We calculated the net spin moment per atom, density of states near the Fermi level and degree of spin polarisation near the Fermi level of 10 crystals that contain titanium with r2SCAN in the unnamed plane-wave code. The results are collected in the table below. Unlike the other columns, the mean atomic mass is fixed by the formula and needs no calculation.

| crystal | net moment per atom (μB) | DOS within 0.2 eV of the Fermi level (states/eV per atom) | mean atomic mass (u) | degree of spin polarisation (%) |
|---|---|---|---|---|
| TiCr3O6 (R3) | 0.40 | 0.447 | 30.0 | 84.75 |
| TiV2CN2 (P-6m2) | 0.31 | 0.384 | 31.6 | 50.95 |
| Ca2TiRuO6 (P4/mmm) | 0.20 | 0.127 | 32.5 | 90.54 |
| TiNbO4 (I-4m2) | 0.11 | 0.405 | 34.1 | 78.09 |
| LiTiCo6C2 (P4/mmm) | 0.58 | 0.440 | 43.2 | 11.36 |
| TiAlCu (Imma) | 0.44 | 0.480 | 46.1 | 8.89 |
| TiGa2 (P6/mmm) | 0.19 | 0.705 | 62.4 | 51.69 |
| TiRuPb2O6 (P4/mmm) | 0.20 | 0.146 | 65.9 | 75.70 |
| TiAg (I4_1/amd) | 0.81 | 0.588 | 77.9 | 0.16 |
| TiCo2Bi (Heusler) | 0.72 | 0.396 | 93.7 | 49.51 |

- Among these crystals, the degree of spin polarisation near the Fermi level ranges from 0.16 % for TiAg to 90.54 % for Ca2TiRuO6.
- Crystals with a higher degree of spin polarisation near the Fermi level mostly have a smaller net spin moment per atom. This is a tendency, not a strict rule.
- The tendency does not hold for TiCr3O6 and TiGa2. For TiCr3O6, the degree of spin polarisation near the Fermi level is 84.75 % and the net spin moment per atom is 0.40 μB. For TiGa2, they are 51.69 % and 0.19 μB. So TiCr3O6 has the higher degree of spin polarisation near the Fermi level but the larger net spin moment per atom.
- For the 4 crystals that contain oxygen, the mean degree of spin polarisation near the Fermi level is 82.27 %, compared with 28.76 % for the others.